## Results for crystals of three elements: mean nearest-neighbour distance and density of states near the Fermi level

The following table holds mean nearest-neighbour distance and density of states near the Fermi level of 13 crystals of three elements, as computed with optB88-vdW in SIESTA.

```
crystal    structure  mean nearest-neighbour distance (Å)  DOS within 0.2 eV of the Fermi level (states/eV per atom)
AuO2F6           P-1                                1.791                                                        0.9
Cu5Se2S3         R3m                                2.290                                                        0.9
LaIr3Pb2      P6/mmm                                2.881                                                        0.6
In3Ni3Sn2       Pmm2                                2.550                                                        0.5
Rh3Pb2S2        R-3m                                2.517                                                        0.5
Al4CuRu         I422                                2.584                                                        0.5
TaMoS4           R3m                                2.459                                                        0.4
CuAu3Sn4        C2/m                                2.776                                                        0.4
ZrTa2C3       I4/mmm                                2.245                                                        0.3
SrCuO2        P4/mmm                                2.145                                                        0.2
ZrHfC2        P4/mmm                                2.342                                                        0.1
Si6GeC            Cm                                2.180                                                        0.1
ZnSn2Se3      I4/mmm                                2.677                                                        0.1
```

For this set, knowing the density of states near the Fermi level tells us little about the mean nearest-neighbour distance.